The table below collects the mean nearest-neighbour distance and density of states near the Fermi level for 8 crystals of space group I4/mmm, computed with OFR2 in VASP 6.6.1. Keep in mind that the mean atomic mass is not an output of the calculations, because the formula fixes it.

```
crystal  mean nearest-neighbour distance (Å)  mean atomic mass (u)  DOS within 0.2 eV of the Fermi level (states/eV per atom)
Zr4CN3                                2.2878                 52.37                                                       0.29
TaNi3                                 2.5397                 89.26                                                       0.37
Al4CuMo                               2.5731                 44.57                                                       0.16
Ta2Cu3                                2.6332                110.51                                                       0.80
Nb7V                                  2.7977                 87.66                                                       1.56
Nb7W                                  2.8163                104.27                                                       1.28
Ta2Ag3                                2.8240                137.10                                                       0.74
Nb3Au2                                2.8269                134.53                                                       0.68
```

Nothing in the table has a mean nearest-neighbour distance above that of Nb3Au2, 2.8269 Å, or below that of Zr4CN3, 2.2878 Å. As a rough rule in this table, a larger mean nearest-neighbour distance goes along with a higher mean atomic mass, with some exceptions. One exception is Al4CuMo against Zr4CN3: Al4CuMo has the larger mean nearest-neighbour distance (2.5731 Å against 2.2878 Å), yet its mean atomic mass is lower, 44.57 u against 52.37 u.